Calculated formation energy, minimum direct gap and density for crystals of four elements

We used the unnamed code with r2SCAN to calculate the formation energy, minimum direct gap and density of 12 crystals of four elements. The table shows what came out.

```
crystal      structure  formation energy (eV/atom)  minimum direct gap (eV)  density (g/cm³)
AlGaAu2O4         R-3m                      -1.701                    2.195              9.9
Ce2CdSnO6           R3                      -2.526                    0.733              6.7
NaSr2Ta3O10     P4/mmm                      -3.112                    2.916              6.5
ZnAg2SiSe4         I-4                      -0.471                    1.401              5.4
NaLaZr2O6         Cmmm                      -3.421                    3.550              5.4
Mg4HfSiO8        F-43m                      -3.105                    5.240              4.9
CaInAgSe3           Cm                      -1.000                    0.791              4.5
Mg4Cu4AsP3       P-43m                      -0.435                    0.868              4.3
Zn2GaCuS4        I-42m                      -0.862                    1.748              4.3
NaScZn4P4         P2/m                      -0.656                    0.453              4.2
Al4GaB7N12        P3m1                      -0.996                    3.444              3.7
ScAlSi2O7           C2                      -3.269                    5.256              3.5
```

In general, the minimum direct gap goes down as the formation energy goes up, although not in every case. One case that goes against this is Zn2GaCuS4 compared with Ce2CdSnO6. With a formation energy of -0.862 eV/atom against -2.526 eV/atom, Zn2GaCuS4 has the higher formation energy, but its minimum direct gap of 1.748 eV is larger than the 0.733 eV of Ce2CdSnO6.

We split the table into the 6 crystals that contain oxygen and the others. The mean formation energy is -2.856 eV/atom for the first group and -0.737 eV/atom for the second. Mg4Cu4AsP3 comes out with the highest formation energy in the table, -0.435 eV/atom, while NaLaZr2O6 has the lowest, -3.421 eV/atom. Although NaSr2Ta3O10 and Mg4HfSiO8 are very close in formation energy, at -3.112 eV/atom and -3.105 eV/atom, their minimum direct gaps of 2.916 eV and 5.240 eV are far apart.

It is worth remembering that some of these crystals exist only on paper, and calculations of this kind do not show which ones can be made.